For 11 crystals of three elements, the band gaps were calculated with PBE using GPAW, and the results are collected in the table. The calculations started from crystal structures that had been relaxed with LDA. No calculation was needed for the mean atomic mass, which followed from the formula.

```
crystal   structure  band gap (eV)  mean atomic mass (u)
TaNbBi2        Imm2          0.000                 173.0
CaHfPt2        Amm2          0.000                 152.2
TiTaW2         Cmm2          0.000                 149.1
Cd2IBr3       P-6m2          0.192                  98.6
MgCdTe2        P3m1          1.489                  98.0
Nb3V3Sn2        R32          0.000                  83.6
TaGeC2         P3m1          0.000                  69.4
Hf3SnO8        Pmm2          2.978                  65.2
HfSiO4         Cmmm          1.957                  45.1
GaAlN2       Pmc2_1          2.988                  31.2
Si7SnC8        P3m1          0.597                  25.7
```

A larger band gap tended to go with a lower mean atomic mass in this set. Comparing Cd2IBr3 with TaGeC2 went against the tendency: the band gap of Cd2IBr3 was larger (0.192 eV against 0.000 eV), yet its mean atomic mass was higher (98.6 u against 69.4 u). The 3 crystals that contain tantalum had a mean band gap of 0.000 eV, against 1.275 eV for the remaining crystals.